Listed below are the volume per atom, formation energy, density and lattice parameter b of 7 crystals of space group Pmma that contain iodine, as calculated with PBEsol in VASP.

| crystal | volume per atom (Å³) | formation energy (eV/atom) | density (g/cm³) | b (Å) |
|---|---|---|---|---|
| SbTe2I | 34.87 | -0.1509 | 6.00 | 4.2589 |
| AsTe2I | 31.11 | -0.0667 | 6.10 | 4.0011 |
| AuP2I | 23.48 | 0.0408 | 6.82 | 3.6515 |
| AgHgTeI | 33.82 | -0.2375 | 6.91 | 4.9309 |
| HgTe2I | 32.49 | -0.1218 | 7.44 | 4.2455 |
| AuTe2I | 29.87 | -0.1809 | 8.05 | 4.0740 |
| AuHgTeI | 32.15 | -0.1544 | 8.42 | 4.7564 |

Crystals with a higher formation energy mostly have a smaller lattice parameter b, though not every pair follows this. Not every pair follows this. SbTe2I has a higher formation energy than AuTe2I, -0.1509 eV/atom against -0.1809 eV/atom, yet its lattice parameter b is larger: 4.2589 Å against 4.0740 Å. At the top end of the lattice parameter b range stands AgHgTeI with 4.9309 Å. The bottom end is AuP2I with 3.6515 Å.